Table of density and mean nearest-neighbour distance for crystals of space group I4/mmm

For 13 crystals of space group I4/mmm, I calculated the density and mean nearest-neighbour distance with SevenNet-0 as implemented in SevenNet. The results are collected in the following table. I derived the mean atomic mass from the chemical formula, not from the calculations.

```
crystal	mean atomic mass (u)	density (g/cm³)	mean nearest-neighbour distance (Å)
CdPb2F6	71.2	7.327	2.32
Co2Ni3Si10	38.3	4.839	2.33
Ag5Au4	147.5	13.554	2.93
GdRu2Ge2	100.9	9.148	2.61
HfAl3	64.9	6.265	2.82
YSc2InN4	43.7	5.662	2.32
BaO2	56.4	5.393	1.91
ZrV2N3	39.2	6.471	2.01
Sc3In2N5	43.5	5.971	2.27
Sr2PbO4	63.8	6.309	2.21
Sr2CrO4	41.6	5.146	2.11
KCu2Se2	64.8	4.957	2.66
CeRu2Si2	79.7	7.710	2.56
```

I obtain the largest mean nearest-neighbour distance for Ag5Au4, with 2.93 Å, and the smallest for BaO2, with 1.91 Å. Crystals with a higher mean atomic mass tend to have a larger mean nearest-neighbour distance as well, although the trend is not without exceptions. The tendency does not hold for BaO2 and Co2Ni3Si10. The mean atomic mass of BaO2 is higher (56.4 u, against 38.3 u for Co2Ni3Si10). Its mean nearest-neighbour distance is smaller (1.91 Å, against 2.33 Å). Although their mean atomic masses are almost equal, at 64.9 u for HfAl3 and 63.8 u for Sr2PbO4, the mean nearest-neighbour distance differs clearly: 2.82 Å against 2.21 Å.